Work function and density of states near the Fermi level of films that contain tungsten

The table lists the work function and density of states near the Fermi level of 10 films that contain tungsten, calculated with rev-vdW-DF2 in VASP 6.6.1. The crystal structures were relaxed beforehand with PBEsol, a different method from the one used for these values.

| crystal | crystal structure | film | work function (eV) | DOS within 0.2 eV of the Fermi level (states/eV per atom) |
|---|---|---|---|---|
| Cs2WCl6(110) | – | 7 Å, Cl at the surface | 4.3 | 1.51 |
| Ti2W3(100) | C2/m | 6.4 Å | 4.6 | 1.25 |
| WN(11-20) | WC type | 7.1 Å | 4.8 | 0.63 |
| CoWP(010) | Pnma | 3.7 Å | 4.8 | 1.00 |
| TaNbW(001) | – | 14 Å, Nb at the surface | 4.9 | 0.74 |
| TaW3(010) | Cmmm | 4.5 Å | 4.9 | 1.17 |
| TaW2(001) | Fmmm | 13.5 Å | 5.0 | 0.61 |
| WMoSi4(110) | Cmme | 7.8 Å | 5.0 | 0.45 |
| Al3Ir5W2(110) | – | 11 Å, W at the surface | 5.2 | 0.66 |
| W2Mo5B14(11-20) | – | 11 Å, W at the surface | 5.5 | 0.48 |

Where the work function is larger, the density of states near the Fermi level is mostly lower. Although TaNbW(001) has a larger work function than WN(11-20) (4.9 eV and 4.8 eV), its density of states near the Fermi level of 0.74 states/eV per atom is higher than the 0.63 states/eV per atom of WN(11-20).